### Calculated band gap and maximum atomic spin moment of films that contain oxygen

The table lists the band gap and maximum atomic spin moment of 8 films that contain oxygen, which we calculate with HSE06 in VASP. The structures come from a prior relaxation with r2SCAN.

```
crystal,crystal structure,film,band gap (eV),max. spin moment of an atom (μB)
MnSeO3(100),Pnma,6.0 Å,3.83,4.574
NaNiO2(100),C2/m,10.1 Å,1.85,0.922
NiAsO4(110),I4_1md,13.2 Å,1.27,1.120
FeHO2(100),Pmn2_1,8.3 Å,2.56,4.258
KMgNiIO6(11-20),P312,10.4 Å,1.91,0.974
VO2(001),P4_2/mnm,4.2 Å,1.85,0.959
NaCoO2(11-20),R-3m,4.3 Å,2.75,2.906
Ta2CoO6(001),P4_2/mnm,4.5 Å,2.68,2.764
```

Among the crystals, MnSeO3(100) reaches the largest maximum atomic spin moment with 4.574 μB, while NaNiO2(100) shows the smallest maximum atomic spin moment with 0.922 μB. The band gap and the maximum atomic spin moment tend to move together: where the band gap is larger, the maximum atomic spin moment is usually larger too. A comparison of NaNiO2(100) and NiAsO4(110) runs against this tendency. NaNiO2(100) has the larger band gap of the two (1.85 eV against 1.27 eV), while its maximum atomic spin moment (0.922 μB) is smaller than that of NiAsO4(110) (1.120 μB). For the 3 crystals that contain nickel, the mean maximum atomic spin moment is 1.005 μB, compared with 3.092 μB for the rest.